### Calculated change in volume per atom, distance to the site's neighbours and maximum gap near the Fermi level of point defects in crystals that contain rubidium

For 6 point defects in crystals that contain rubidium, the table lists change in volume per atom, distance to the site's neighbours and maximum gap near the Fermi level. These are calculated values, obtained with PBEsol in VASP.

```
crystal,crystal structure,defect,change in volume (%),mean distance to neighbours (Å),max. gap near the Fermi level (eV)
RbYF4,R-3m,"Zr-doped, cell of 24 atoms",-1.37,2.25,6.5
Rb2AgSb,Cmcm,12.5% Mg,1.05,2.75,1.0
RbPb2I5,I4/mcm,10% Se,-0.84,3.08,1.7
RbTaO3,C2/m,4.17% N,0.51,2.02,2.3
RbCuO,I4/mmm,"Mn-doped, cell of 36 atoms",0.98,1.85,0.6
RbKSn2O3,R-3m,"In-doped, cell of 28 atoms",0.86,2.10,0.7
```

Broadly, the larger the maximum gap near the Fermi level, the smaller the change in volume per atom, though the rule is not strict. Take Rb2AgSb with 12.5% Mg and Mn-doped RbCuO, which do not fit: the maximum gap near the Fermi level of Rb2AgSb with 12.5% Mg is larger (1.0 eV, against 0.6 eV for Mn-doped RbCuO), whilst its change in volume per atom is larger (1.05 %, against 0.98 %).